# The shear modulus and transverse speed of sound of crystals of space group P-3m1 from calculation

This table holds calculated shear modulus and transverse speed of sound for 12 crystals of space group P-3m1. The calculations used MACE-MPA-0 and were run in MACE 0.3.16.

```
crystal     shear modulus (GPa)  transverse speed of sound (km/s)
Sr3HfTi2O9               100.71                             4.149
ThHf3Pd12                 72.76                             2.402
ScAl2GaO6                 96.97                             4.758
Ba3Nb2SnO9                37.99                             2.545
LiMg3Au2                  26.95                             1.924
TiSiO4                    27.17                             3.799
SrSi2Ge2                  14.11                             1.834
VCrAs2                    58.04                             2.961
Ce2TiO6                   66.26                             3.215
LaIn2BiO6                 45.28                             2.535
ZrHf2C2N                 185.29                             4.142
CdPb2Te3                  15.50                             1.426
```

Where the transverse speed of sound is higher, the shear modulus is mostly higher too. TiSiO4 does not follow this: its transverse speed of sound is higher than that of ThHf3Pd12 (3.799 km/s against 2.402 km/s), yet its shear modulus is lower (27.17 GPa against 72.76 GPa).